I calculated density of states near the Fermi level and maximum atomic spin moment for 8 point defects in crystals that contain oxygen with LDA, using VASP 6.6.1. The results are collected in the table below. The geometries had been relaxed with PBEsol before I ran these calculations.

| crystal | crystal structure | defect | DOS within 0.4 eV of the Fermi level (states/eV per atom) | max. spin moment of an atom (μB) |
|---|---|---|---|---|
| Mg6ZnCrO8 | P4/mmm | N-doped, cell of 32 atoms | 0.047 | 3.170 |
| NiAg2O2 | R-3m | 25% N | 0.368 | 0.241 |
| Ba3SrCo4O12 | Pm | 25% Fe | 0.398 | 1.882 |
| KLaTaFeO6 | P4mm | 16.7% N | 0.322 | 2.616 |
| LiOsO3 | R-3c | Ni-doped, cell of 40 atoms | 0.646 | 0.001 |
| Al2Co3GeO8 | Imm2 | Co vacancy (4-fold site), cell of 27 atoms | 0.395 | 2.232 |
| ScMnAsO | P4/nmm | Hf-doped, cell of 32 atoms | 0.413 | 1.567 |
| TaVO4 | Cmmm | 25% Cl | 0.539 | 2.090 |

The highest density of states near the Fermi level in the table belongs to Ni-doped LiOsO3 (0.646 states/eV per atom), the lowest to N-doped Mg6ZnCrO8 (0.047 states/eV per atom). On the whole, a larger maximum atomic spin moment goes with a lower density of states near the Fermi level in this table. This does not hold for TaVO4 with 25% Cl and NiAg2O2 with 25% N. Although TaVO4 with 25% Cl has the larger maximum atomic spin moment (2.090 μB against 0.241 μB), its density of states near the Fermi level of 0.539 states/eV per atom is higher than that of NiAg2O2 with 25% N, 0.368 states/eV per atom.